**Calculated ionisation energy, electron affinity and band gap for films with (010) faces**

The table lists ionisation energy, electron affinity and band gap for 7 films with (010) faces. I calculated every value with HISS+SOC, running the unnamed code. For the geometries, I used structures relaxed with HSE06.

| crystal | crystal structure | film | ionisation energy (eV) | electron affinity (eV) | band gap (eV) |
|---|---|---|---|---|---|
| Ag2SnTe2Se(010) | Cmc2_1 | 20.1 Å | 5.413 | 4.5 | 1.0 |
| Sr2ZnBiP(010) | P2_1/m | 4.5 Å | 4.287 | 2.7 | 1.6 |
| SrAgBiSe3(010) | P2_1/m | 4.2 Å | 5.881 | 3.5 | 2.4 |
| YS2(010) | C2/m | 6.4 Å | 5.514 | 2.5 | 3.0 |
| NbGaO4(010) | P2/c | 11.1 Å | 9.232 | 4.0 | 5.2 |
| TaGaO4(010) | P2/c | 16.7 Å | 9.457 | 3.6 | 5.8 |
| HfO2(010) | Pnma | 6.6 Å | 9.697 | 2.3 | 7.4 |

There is a tendency for a larger band gap to come with a higher ionisation energy. Sr2ZnBiP(010) and Ag2SnTe2Se(010) go the other way. The band gap is 1.6 eV for Sr2ZnBiP(010) and 1.0 eV for Ag2SnTe2Se(010), so larger for Sr2ZnBiP(010), but the ionisation energy of Sr2ZnBiP(010) is lower, 4.287 eV against 5.413 eV. Looking at band gap, HfO2(010) comes out highest at 7.4 eV and Ag2SnTe2Se(010) lowest at 1.0 eV. Averaged over the 3 crystals that contain oxygen, the band gap comes to 6.1 eV. For the rest it is 2.0 eV.